Density of states near the Fermi level and surface energy for films with (0001) faces, as calculated

For 9 films with (0001) faces, the table gives the density of states near the Fermi level and surface energy. These are calculated values, obtained with r2SCAN in VASP 6.6.1.

| crystal | crystal structure | film | DOS within 0.2 eV of the Fermi level (states/eV per atom) | surface energy (J/m²) |
|---|---|---|---|---|
| Li3Ga2(0001) | R-3m | 4.6 Å | 0.55 | 0.72 |
| Ga2InAu2(0001) | P6_3/mmc | 6.4 Å | 0.33 | 0.73 |
| BaMo3Te3(0001) | P6_3/m | 6.8 Å | 0.95 | 0.79 |
| La(0001) | hcp | 8.9 Å | 2.17 | 0.80 |
| LiZn3(0001) | P6_3/mmc | 8.6 Å | 0.27 | 0.88 |
| Ag(0001) | P6_3/mmc | 7.0 Å | 0.29 | 0.94 |
| Ga(0001) | R-3m | 18.4 Å | 0.37 | 0.94 |
| Cu3Sn(0001) | P6_3/mmc | 8.4 Å | 0.27 | 1.00 |
| Ni3Sn(0001) | P6_3/mmc | 4.2 Å | 1.56 | 1.51 |

The surface energy hardly differs between BaMo3Te3(0001) (0.79 J/m²) and La(0001) (0.80 J/m²). Their densities of states near the Fermi level, however, are quite different, 0.95 states/eV per atom against 2.17 states/eV per atom. In this table, the surface energy and the density of states near the Fermi level show no clear relation to each other.